Listed below are 11 crystals of space group P-6m2 that contain nitrogen together with their minimum direct gap and lattice parameter a, as calculated with r2SCAN+D3(BJ) in GPAW. Unlike the other columns, the mean atomic mass is not calculated but read off from the formula.

```
crystal	minimum direct gap (eV)	mean atomic mass (u)	a (Å)
AlBSbN	0.37	43.4	3.4512
AlBAsN	1.02	31.7	3.2439
GaBPN	0.71	31.4	3.2164
Al4PN3	1.97	22.6	3.3660
B4AsN3	0.22	20.0	2.7980
B2PN	0.58	16.7	2.9078
AlBN2	2.95	16.5	2.8616
B4PN3	0.20	14.5	2.7153
AlB3N4	3.00	14.4	2.6987
B6PN5	0.16	13.8	2.6457
AlB7N8	3.27	13.4	2.6032
```

On the whole, the lattice parameter a is larger in crystals whose mean atomic mass is higher, although not in every case. A counterexample is provided by AlBAsN and Al4PN3. With a mean atomic mass of 31.7 u, AlBAsN lies above Al4PN3 at 22.6 u, but its lattice parameter a, at 3.2439 Å, is smaller than the 3.3660 Å found for Al4PN3. Of the crystals in the table, AlBSbN has the largest lattice parameter a, at 3.4512 Å, and AlB7N8 the smallest, at 2.6032 Å.